**Table of electron affinity and band gap for films that contain cadmium**

PBEsol calculations in CP2K give the electron affinity and band gap shown below for 7 films that contain cadmium. Prior to these runs, each structure was relaxed with PBE.

| crystal | crystal structure | film | electron affinity (eV) | band gap (eV) |
|---|---|---|---|---|
| HgCdTe2(11-20) | R3m | 4.7 Å | 3.609 | 1.58 |
| Cd5Te4Se(010) | R3m | 9.3 Å | 4.079 | 1.30 |
| CdHgTeS(11-20) | P3m1 | 6.7 Å | 4.104 | 1.31 |
| CdPbTe2(10-10) | R-3m | 7.8 Å | 4.142 | 0.73 |
| Cd6Te5Se(10-10) | P31m | 13.9 Å | 4.220 | 1.15 |
| MgZnCd2S2O2(110) | Amm2 | 8.7 Å | 4.427 | 1.17 |
| CdSnO3(001) | C2/m | 14.4 Å | 6.470 | 0.79 |

Where the electron affinity is larger, the band gap is usually smaller. This does not hold for MgZnCd2S2O2(110) and CdPbTe2(10-10). Although MgZnCd2S2O2(110) has the larger electron affinity (4.427 eV against 4.142 eV), its band gap of 1.17 eV is larger than the 0.73 eV of CdPbTe2(10-10). Similar electron affinity, different band gap: CdHgTeS(11-20) has 4.104 eV and 1.31 eV, CdPbTe2(10-10) has 4.142 eV and 0.73 eV.